We calculated the maximum atomic spin moments of 7 crystals that contain tungsten with rSCAN, using VASP, and collect the results here. We took the structures as relaxed with PBE and did not relax them again. The column with the mean atomic mass needs no calculation, since it follows from the formula.

| crystal | max. spin moment of an atom (μB) | mean atomic mass (u) |
|---|---|---|
| VWO4 (Pmn2_1) | 1.65 | 50 |
| Fe3W3Ge2 (Pmmm) | 2.72 | 108 |
| V3WO8 (Pmmm) | 1.63 | 39 |
| Fe3WMo2Ge2 (Pmm2) | 2.74 | 86 |
| MnW (Cmmm) | 2.58 | 119 |
| VWN2 (P4/mmm) | 1.83 | 66 |
| Fe3W2MoGe2 (Pmmm) | 2.69 | 97 |

The maximum atomic spin moment and the mean atomic mass tend to move in the same direction here, so crystals with a larger maximum atomic spin moment generally have a higher mean atomic mass. The trend does not hold for Fe3WMo2Ge2 and MnW. With 2.74 μB against 2.58 μB, Fe3WMo2Ge2 has the larger maximum atomic spin moment, and still its mean atomic mass, at 86 u, is lower than that of MnW, at 119 u. If we split the table, the 3 crystals that contain vanadium come to a mean maximum atomic spin moment of 1.70 μB, compared with 2.68 μB for the remaining ones. Of all the crystals listed, Fe3WMo2Ge2 has the largest maximum atomic spin moment (2.74 μB) and V3WO8 the smallest (1.63 μB).